Debye temperature, elastic constant C12, volume per atom and Poisson's ratio for a set of crystals that contain lithium

This table holds the Debye temperature, elastic constant C12, volume per atom and Poisson's ratio that I calculated for 14 crystals that contain lithium. The calculations were done with SevenNet-0 in SevenNet 0.13.0.

| crystal | elastic Debye temperature (K) | C12 (GPa) | volume per atom (Å³) | Poisson's ratio |
|---|---|---|---|---|
| LiErAg2 (P4/mmm) | 187 | 22 | 21.002 | 0.34 |
| LiMg (CsCl type) | 356 | 25 | 20.180 | 0.33 |
| Ba2LiGaO4 (P4/mmm) | 328 | 54 | 16.505 | 0.31 |
| Li5Al4 (P-3m1) | 414 | 28 | 16.092 | 0.32 |
| Li3As (Fm-3m) | 368 | 41 | 14.329 | 0.31 |
| LiAgF2 (P4/mmm) | 209 | 45 | 13.738 | 0.41 |
| LiZr2BiO6 (R3) | 374 | 65 | 13.655 | 0.29 |
| Li3P (Fm-3m) | 515 | 34 | 13.195 | 0.24 |
| LiMg2Cd3O8 (R3m) | 322 | 69 | 13.157 | 0.36 |
| Li4NiF7 (F-43m) | 311 | 41 | 12.607 | 0.39 |
| Li4TaNb2BiO12 (R3) | 458 | 53 | 11.268 | 0.25 |
| LiTi2InO6 (R3) | 515 | 104 | 11.152 | 0.30 |
| Li2NbAsO6 (R3) | 373 | 92 | 10.897 | 0.34 |
| Li7TiO6 (R3) | 616 | 58 | 9.334 | 0.29 |

In most cases a higher elastic constant C12 goes along with a smaller volume per atom. Ba2LiGaO4 and Li3P are an exception. Ba2LiGaO4 has the higher elastic constant C12 (54 GPa against 34 GPa). Yet its volume per atom is larger, at 16.505 Å³ against 13.195 Å³. For the 7 crystals that contain oxygen, the elastic constant C12 averages 71 GPa. For all other crystals in the table it averages 34 GPa.